Crystals of space group C2: density, mean nearest-neighbour distance and band gap

The 17 crystals of space group C2 in the table come with their density, mean nearest-neighbour distance and band gap. These are PBEsol results from VASP.

```
crystal       density (g/cm³)  mean nearest-neighbour distance (Å)  band gap (eV)
Al2Au2SeS3                6.2                               2.3119           1.60
Zn6Te5Se                  5.7                               2.5530           1.12
Ge3SnSe8                  4.8                               2.3876           1.24
SiS2                      2.0                               2.1359           2.21
Ga2Cu2Te3S                5.8                               2.3907           0.40
CoRu4Mo3                 11.2                               2.4469           0.00
Hg2GeSnAs2P2              6.7                               2.4506           0.00
CoNiCu                    9.4                               2.4404           0.00
MgCdAs2O7                 4.7                               1.7847           2.23
Sc2GeTe2Se2               5.3                               2.6686           0.21
MgCrSi                    3.7                               2.4955           0.00
Ta2NbSi3Ge3               9.3                               2.5979           0.00
Zn2Si2AsP3                3.8                               2.2905           1.10
Ge3SnO8                   4.2                               1.7739           2.75
Hf3Si3N8                  7.5                               1.7983           1.72
Zn6Te4SeS                 5.5                               2.4784           1.03
V2MnCuTe7                 6.2                               2.5894           0.00
```

Crystals with a larger band gap mostly have a smaller mean nearest-neighbour distance. Zn6Te5Se and CoNiCu go against this tendency. Zn6Te5Se has the larger band gap (1.12 eV against 0.00 eV), but its mean nearest-neighbour distance is larger (2.5530 Å against 2.4404 Å). Sc2GeTe2Se2 and CoRu4Mo3 are another exception. Sc2GeTe2Se2 has the larger band gap, with 0.21 eV against 0.00 eV. Yet its mean nearest-neighbour distance is larger, with 2.6686 Å against 2.4469 Å.